**Table of crystals of space group Fm-3m: volume per atom and density**

With PBEsol in the unnamed plane-wave code, the volume per atom and density were calculated for 10 crystals of space group Fm-3m. The results are listed in the table. The mean atomic mass was not calculated here. It is given by the chemical formula alone.

| crystal | volume per atom (Å³) | mean atomic mass (u) | density (g/cm³) |
|---|---|---|---|
| Mg | 27.5 | 24.30 | 1.5 |
| K2NaInF6 | 15.8 | 33.00 | 3.5 |
| CsRb2MoF6 | 21.7 | 51.38 | 3.9 |
| Na2GaTlF6 | 17.4 | 43.41 | 4.2 |
| Ti3Al | 16.2 | 42.65 | 4.4 |
| Cs2SnI6 | 42.8 | 127.33 | 4.9 |
| Cs2TlAsI6 | 43.7 | 130.65 | 5.0 |
| AlFe3 | 11.3 | 48.63 | 7.1 |
| NiSn3 | 21.5 | 103.71 | 8.0 |
| MgRe3 | 14.7 | 145.73 | 16.5 |

In most cases, a higher density goes with a higher mean atomic mass. Exceptions may occur. Ti3Al is an exception. Its density is higher than that of CsRb2MoF6 (4.4 g/cm³ against 3.9 g/cm³). Yet its mean atomic mass, 42.65 u, is lower than that of CsRb2MoF6, 51.38 u. The lower density of CsRb2MoF6 is explained by volume per atom alone. Each atom of CsRb2MoF6 takes up 21.7 Å³, while each atom of Ti3Al takes up 16.2 Å³. This outweighs the higher atomic mass of CsRb2MoF6, since density is mean atomic mass over volume per atom. AlFe3 and Cs2SnI6 form a further exception. Density: 7.1 g/cm³ for AlFe3, 4.9 g/cm³ for Cs2SnI6. So the higher density belongs to AlFe3. Mean atomic mass: 48.63 u for AlFe3, 127.33 u for Cs2SnI6. Against the tendency, the mean atomic mass of AlFe3 is lower. In Cs2SnI6, the atoms are heavier on average than in AlFe3. They also take up more room, with 42.8 Å³ per atom against 11.3 Å³. Because density is mean atomic mass divided by volume per atom, this larger volume makes Cs2SnI6 the less dense of the two. Of all entries, the density of MgRe3 is highest (16.5 g/cm³). That of Mg is lowest (1.5 g/cm³).